Here are calculated density of states near the Fermi level, formation energy, mean nearest-neighbour distance and density for 9 crystals that contain zinc. The calculations were done with revPBE in SIESTA.

```
crystal     structure  DOS within 0.2 eV of the Fermi level (states/eV per atom)  formation energy (eV/atom)  mean nearest-neighbour distance (Å)  density (g/cm³)
Zn2InN           Cmcm                                                        0.2                      0.1396                               2.3072              6.2
TiZn2Ni2Au       P4mm                                                        0.8                     -0.3123                               2.5874              9.7
LiZn3        P6_3/mmc                                                        0.2                     -0.1888                               2.6871              5.9
Ti2ZnPt          P4mm                                                        0.6                     -0.5850                               2.7207              9.2
LiY3Zn2Pd2       R-3m                                                        1.0                     -0.3602                               2.7891              5.5
Hf2ZnPt          P4mm                                                        0.6                     -0.6241                               2.8156             13.8
Zr2ZnPt          P4mm                                                        0.6                     -0.6040                               2.8356              9.6
Mg2Zn           P-6m2                                                        0.4                      0.0048                               2.9296              3.1
Mg2Zn           P-62m                                                        0.4                     -0.0173                               2.9741              3.2
```

- Formation energy ranges from -0.6241 eV/atom for Hf2ZnPt up to 0.1396 eV/atom for Zn2InN.
- On the whole, formation energy falls as density rises in this table, with some exceptions.
- Zn2InN does not fit the trend. Compared with LiY3Zn2Pd2, its density is higher (6.2 g/cm³ against 5.5 g/cm³), while its formation energy is higher (0.1396 eV/atom against -0.3602 eV/atom).
- I also found TiZn2Ni2Au and Ti2ZnPt going against it. With 9.7 g/cm³ against 9.2 g/cm³, TiZn2Ni2Au has a higher density than Ti2ZnPt, while its formation energy of -0.3123 eV/atom is higher than that of Ti2ZnPt, which is -0.5850 eV/atom.
- Down the group, the formation energy falls each time: Ti2ZnPt -0.5850 eV/atom, Zr2ZnPt -0.6040 eV/atom, Hf2ZnPt -0.6241 eV/atom.